# Debye temperature and Poisson's ratio across crystals that contain calcium

For 19 crystals that contain calcium, the table gives the Debye temperature and Poisson's ratio as calculated with MACE-MPA-0+D3(BJ) in MACE 0.3.16.

```
crystal         structure  elastic Debye temperature (K)  Poisson's ratio
CaO             rock salt                            665           0.2153
Ba2CaTi3O9          P-3m1                            637           0.2557
Ca3ZnO4             Pm-3m                            617           0.2416
NaCa2LiSi2H2O8         P1                            603           0.2527
BaCaZr2O6           Fm-3m                            557           0.2713
SrCaO2               R-3m                            529           0.2256
SrCaHf2O6            Cmmm                            515           0.2494
CaZrO3                R-3                            487           0.3094
CaS             rock salt                            459           0.2217
CaAlGa3O7              P1                            428           0.3349
Ca2PtO4              Pbam                            419           0.3109
SrCa2O3              Immm                            417           0.3148
CaMg2As2            P-3m1                            384           0.2345
Ca6Si2SO             C2/m                            369           0.2946
SrCaPCl            P4/mmm                            349           0.2344
CaZn3O4              Pmm2                            335           0.3909
Sr2Ca2As2O         I4/mmm                            327           0.2522
Ca3SiS               Imma                            312           0.3067
Ba5CaSb2N2         I4/mmm                            225           0.2162
```

In this table, Debye temperature and Poisson's ratio show no clear relation. The Poisson's ratio ranges from 0.2153 for CaO to 0.3909 for CaZn3O4.